### Films that contain lanthanum and their band gap and ionisation energy

Here are 6 films that contain lanthanum. The columns show band gap and ionisation energy. These are calculated values. The method is LAK, and the program is VASP. These calculations used fixed structures. They had been relaxed earlier with PBE.

| crystal | crystal structure | film | band gap (eV) | ionisation energy (eV) |
|---|---|---|---|---|
| LaYSc2In2N6(110) | – | 10 Å, La at the surface | 0.823 | 3.031 |
| NaLaO2(110) | I4_1/amd | 10.2 Å | 2.246 | 3.748 |
| LaLuO3(11-20) | P3m1 | 3.8 Å | 3.296 | 4.864 |
| LaSbSe2O(100) | P4/nmm | 8.1 Å | 1.142 | 5.221 |
| LaBiS3(11-20) | P3m1 | 9.2 Å | 2.450 | 5.471 |
| LaAlO3(100) | I4/mcm | 10.8 Å | 4.268 | 6.454 |

The band gap and the ionisation energy tend to rise together. A larger band gap usually comes with a higher ionisation energy. Some crystals may not follow. An exception is NaLaO2(110) compared with LaSbSe2O(100). Its band gap is larger: 2.246 eV versus 1.142 eV. Its ionisation energy is lower: 3.748 eV versus 5.221 eV.